# Crystals that contain tungsten, volume per atom, density of states near the Fermi level and density

Calculated with r2SCAN in VASP, the volume per atom, density of states near the Fermi level and density of 19 crystals that contain tungsten are listed here. Mean atomic masses come from the formulas, not from the calculations.

```
crystal,volume per atom (Å³),DOS within 0.2 eV of the Fermi level (states/eV per atom),mean atomic mass (u),density (g/cm³)
VWO5 (I4mm),16.6,0.32,45.0,4.512
Zr2VWN4 (Cm),10.9,0.39,59.2,8.999
HfTiWSi6 (P2),14.4,0.23,64.3,7.428
IrWO5 (I4mm),17.1,0.33,65.2,6.345
VW2Si6 (Immm),13.2,0.29,65.2,8.238
VW3MoC4N (Cm),10.1,0.15,76.0,12.475
RuWCN (P6_3mc),10.5,0.59,77.7,12.246
Nb3WC2 (Cm),13.6,0.39,81.1,9.877
TiGa6W (C2/m),15.1,0.21,81.3,8.951
W3As4 (I4/mmm),16.2,0.52,121.6,12.467
WAs (I4_1md),16.3,0.59,129.4,13.219
Nb2W2Mo (Cm),16.6,0.49,129.9,13.024
HfWSi (half-Heusler),19.4,0.95,130.1,11.133
CoIrRuW (Pmmm),13.4,0.44,134.0,16.591
RhW (Pmma),14.7,0.70,143.4,16.213
W2Ge (P-31m),18.6,0.44,146.8,13.091
AgW3 (Immm),16.2,0.62,164.8,16.861
NbW4 (I4/mmm),16.3,0.32,165.7,16.853
HfW (CsCl type),18.3,1.51,181.2,16.449
```

- Density ranges from 4.512 g/cm³ for VWO5 to 16.861 g/cm³ for AgW3.
- Mean atomic mass and density tend to rise together in this table.
- The tendency fails for TiGa6W and VW3MoC4N: mean atomic mass 81.3 u against 76.0 u, density 8.951 g/cm³ against 12.475 g/cm³. The crystal with the higher mean atomic mass, TiGa6W, has the lower density.
- TiGa6W has the heavier atoms but is still the less dense of the two, because they take up more room: 15.1 Å³ per atom against 10.1 Å³ for VW3MoC4N.